### Computed defect formation energy, maximum shift of a host atom and density of states near the Fermi level for a set of point defects in crystals that contain nitrogen

For 8 point defects in crystals that contain nitrogen, the table gives the defect formation energy, maximum shift of a host atom and density of states near the Fermi level as calculated with PBE. The calculations were run in the unnamed plane-wave code.

| crystal | crystal structure | defect | defect formation energy (eV) | max. shift of a host atom (Å) | DOS within 0.4 eV of the Fermi level (states/eV per atom) |
|---|---|---|---|---|---|
| Zr3TiN2 | Amm2 | N interstitial, cell of 25 atoms | -2.729 | 0.18 | 0.511 |
| Mg6Zn2BN | P4/mmm | Zn vacancy, cell of 39 atoms | 0.338 | 0.16 | 0.378 |
| TaWN2 | Pmm2 | Ta vacancy (site 1 of 2), cell of 23 atoms | 0.480 | 0.13 | 0.244 |
| NbN | WC type | N vacancy, cell of 53 atoms | 1.907 | 0.02 | 0.199 |
| Ti2Mo2CN | I-4m2 | Mo interstitial, cell of 31 atoms | 3.642 | 2.43 | 0.604 |
| TiNb3N4 | P-6m2 | Nb vacancy (site 1 of 2), cell of 31 atoms | 3.682 | 0.15 | 0.448 |
| Ta5NbN3 | Cm | Ta interstitial, cell of 28 atoms | 9.286 | 1.79 | 0.435 |
| Zr4HfC2N3 | Cm | Zr interstitial, cell of 31 atoms | 10.590 | 1.27 | 0.281 |

In this table, a larger maximum shift of a host atom mostly goes along with a higher density of states near the Fermi level. One exception is the Zr interstitial in Zr4HfC2N3 compared with the Nb vacancy in TiNb3N4: its maximum shift of a host atom is larger, 1.27 Å against 0.15 Å, but its density of states near the Fermi level of 0.281 states/eV per atom is lower than the 0.448 states/eV per atom of the Nb vacancy in TiNb3N4. Likewise, the Ta interstitial in Ta5NbN3 has a larger maximum shift of a host atom than the N interstitial in Zr3TiN2 (1.79 Å and 0.18 Å), while its density of states near the Fermi level is lower than that of the N interstitial in Zr3TiN2 (0.435 states/eV per atom and 0.511 states/eV per atom). At 0.604 states/eV per atom, the density of states near the Fermi level of the Mo interstitial in Ti2Mo2CN is the highest in this set, while the N vacancy in NbN has the lowest density of states near the Fermi level, 0.199 states/eV per atom. Among the crystals, 3 contain titanium. Their mean density of states near the Fermi level is 0.521 states/eV per atom, compared with 0.307 states/eV per atom for the remaining ones.